### Table of band gap and effective hole mass for sheets that contain sulfur

The table listed the band gap and effective hole mass of 7 sheets that contain sulfur, calculated with LDA in GPAW 26.7.0. The geometries used here came from an earlier relaxation with PBE+D3(BJ).

| crystal | form | band gap (eV) | hole mass (mₑ) |
|---|---|---|---|
| HfS2 | 3 layers | 0.9 | 0.24 |
| Sb4Se3S3 | 2 layers | 0.3 | 0.35 |
| Sn3Se5S | 2 layers | 0.6 | 0.35 |
| Sn5SeS9 | 2 layers | 1.0 | 0.45 |
| PtSnSeS3 | 2 layers | 0.9 | 0.73 |
| WMoS4 | 3 layers | 0.9 | 0.74 |
| Sb2S3 | 2 layers | 0.4 | 0.90 |

The band gap ranged from 0.3 eV for Sb4Se3S3 to 1.0 eV for Sn5SeS9. The effective hole mass of a crystal here gave no useful indication of its band gap.